Calculations with rVV10, run in VASP, provide the net spin moment per atom and formation energy of the 6 crystals that contain copper listed below. Unlike the other columns, the mean atomic mass is determined by the formula alone and was not calculated.

```
crystal	mean atomic mass (u)	net moment per atom (μB)	formation energy (eV/atom)
CrCuBr4 (P2/m)	72.5	0.50	-0.812
CoCuH4O4 (P-1)	19.1	0.40	-0.893
CuF2 (Pbca)	33.8	0.33	-1.657
CrCoCuS4 (P222)	43.2	0.28	-0.514
CuH12C4N20Cl2 (P4nc)	12.2	0.03	-0.048
CuH12C4I2N20 (P4nc)	16.9	0.03	0.010
```

A higher formation energy is usually accompanied by a smaller net spin moment per atom in this table. Not every pair follows the trend. CrCuBr4, whose formation energy is higher than that of CuF2 (-0.812 eV/atom versus -1.657 eV/atom), has a net spin moment per atom of 0.50 μB, which is larger than the 0.33 μB found for CuF2. Averaged over the 3 crystals that contain hydrogen, the formation energy is -0.310 eV/atom. For the remaining crystals the average is -0.994 eV/atom. The formation energy is highest for CuH12C4I2N20, with 0.010 eV/atom, and lowest for CuF2, with -1.657 eV/atom.